The table below lists the mean nearest-neighbour distance, Poisson's ratio and shear modulus of 11 crystals of space group Pmm2. All values were calculated with MACE-MPA-0 in MACE 0.3.16.

| crystal | mean nearest-neighbour distance (Å) | Poisson's ratio | shear modulus (GPa) |
|---|---|---|---|
| Mo2AsP | 2.46 | 0.26 | 122.54 |
| Ag2AuSn | 2.97 | 0.40 | 14.84 |
| In2CuAg | 2.83 | 0.40 | 8.29 |
| ZnHgSeS | 2.47 | 0.34 | 18.09 |
| Ba2SrZr3O9 | 2.26 | 0.27 | 78.69 |
| Al2GaBAs4 | 2.36 | 0.30 | 34.28 |
| Ni3Si2Ge | 2.36 | 0.33 | 63.24 |
| MgCdSeS | 2.54 | 0.35 | 15.81 |
| FeCuRe2 | 2.63 | 0.37 | 75.91 |
| FeCoNi6 | 2.48 | 0.30 | 95.96 |
| SnPbSeS | 2.90 | 0.35 | 13.23 |

The mean nearest-neighbour distance runs from 2.26 Å for Ba2SrZr3O9 up to 2.97 Å for Ag2AuSn. As a general tendency, the Poisson's ratio is higher where the mean nearest-neighbour distance is larger.

Here is one case that does not fit: the mean nearest-neighbour distance is 2.46 Å for Mo2AsP and 2.36 Å for Al2GaBAs4, while the Poisson's ratio is 0.26 for Mo2AsP and 0.30 for Al2GaBAs4, so Mo2AsP has the lower Poisson's ratio of the two. A similar mean nearest-neighbour distance does not mean a similar Poisson's ratio: Mo2AsP and ZnHgSeS have 2.46 Å and 2.47 Å, but 0.26 and 0.34.